**Calculated values of maximum atomic spin moment and gap between filled and empty levels for nitrogen interstitials**

I ran r2SCAN calculations in VASP 6.6.1 for 10 nitrogen interstitials, and the table gives the maximum atomic spin moment and gap between filled and empty levels that came out of them. All structures come from an earlier relaxation with PBEsol.

```
crystal     crystal structure                            defect  max. spin moment of an atom (μB)  gap between filled and empty levels (eV)
YAl4GaN6                   Cm  N interstitial, cell of 37 atoms                              0.42                                       0.4
HfSi5N8                   I-4  N interstitial, cell of 29 atoms                              0.29                                       0.7
GaAlN2                   R-3m  N interstitial, cell of 33 atoms                              0.20                                       0.0
Al5GaN6                  P31m  N interstitial, cell of 37 atoms                              0.45                                       0.8
ScAlIn2N4                C2/m  N interstitial, cell of 33 atoms                              0.28                                       1.1
AlN               zinc blende  N interstitial, cell of 55 atoms                              0.48                                       1.5
Sc2GaIn2N5                R3m  N interstitial, cell of 31 atoms                              0.24                                       0.0
Hf2SN2                   Immm  N interstitial, cell of 26 atoms                              0.32                                       0.7
Si3N4                  P6_3/m  N interstitial, cell of 29 atoms                              0.32                                       1.3
Sc3In2N5                 C2/m  N interstitial, cell of 31 atoms                              0.27                                       0.4
```

I find the largest maximum atomic spin moment for the N interstitial in AlN, 0.48 μB, and the smallest for the N interstitial in GaAlN2, 0.20 μB. On the whole, the gap between filled and empty levels is larger where the maximum atomic spin moment is larger, though not in every case. Compare the N interstitial in YAl4GaN6 with the N interstitial in ScAlIn2N4. Although the N interstitial in YAl4GaN6 has the larger maximum atomic spin moment, 0.42 μB against 0.28 μB, its gap between filled and empty levels of 0.4 eV is smaller than that of the N interstitial in ScAlIn2N4, 1.1 eV. Of the crystals in the table, 3 contain indium. Their mean maximum atomic spin moment is 0.26 μB, while the others average 0.35 μB.